**Computed defect formation energy and outward shift of the neighbours for point defects in crystals that contain nitrogen**

Below are PBE values of defect formation energy and outward shift of the neighbours for 11 point defects in crystals that contain nitrogen, all calculated with GPAW.

| crystal | crystal structure | defect | defect formation energy (eV) | mean outward shift of neighbours (Å) |
|---|---|---|---|---|
| SiGeSnN4 | Pm | Sn-on-Ge antisite (site 1 of 2), cell of 28 atoms | 1.15 | 0.128 |
| Ge2SiN4 | Cc | Ge-on-Si antisite, cell of 28 atoms | 2.22 | 0.100 |
| Al2PN | R3m | N vacancy, cell of 27 atoms | 3.24 | 0.081 |
| AlN | I4/mmm | Al vacancy, −2% biaxial strain in the (001) plane, cell of 31 atoms | 5.07 | 0.081 |
| ZrN | rock salt | N vacancy, cell of 31 atoms | -0.38 | 0.047 |
| Ge2N2O | Cmc2_1 | Ge vacancy, cell of 29 atoms | 9.50 | 0.037 |
| Zr2TiN3 | P-3m1 | N vacancy (next to 6 Zr), cell of 23 atoms | 3.21 | 0.037 |
| Si5GeN8 | R-3m | N vacancy (next to 4 Si), cell of 27 atoms | 4.80 | 0.033 |
| Ge3N4 | P6_3/m | Ge vacancy, cell of 27 atoms | 8.78 | 0.015 |
| Si3N4 | I-43d | N vacancy, cell of 27 atoms | 3.41 | -0.059 |
| SiGe4SnN8 | C2/m | Si-on-Ge antisite (4-fold site), cell of 28 atoms | -1.51 | -0.078 |

The largest outward shift of the neighbours in the table belongs to the Sn-on-Ge antisite in SiGeSnN4 (0.128 Å), the smallest outward shift of the neighbours to the Si-on-Ge antisite in SiGe4SnN8 (-0.078 Å). Knowing the defect formation energy of a crystal here says little about its outward shift of the neighbours. Defect energies are for neutral defects, with atoms exchanged with the pure elements.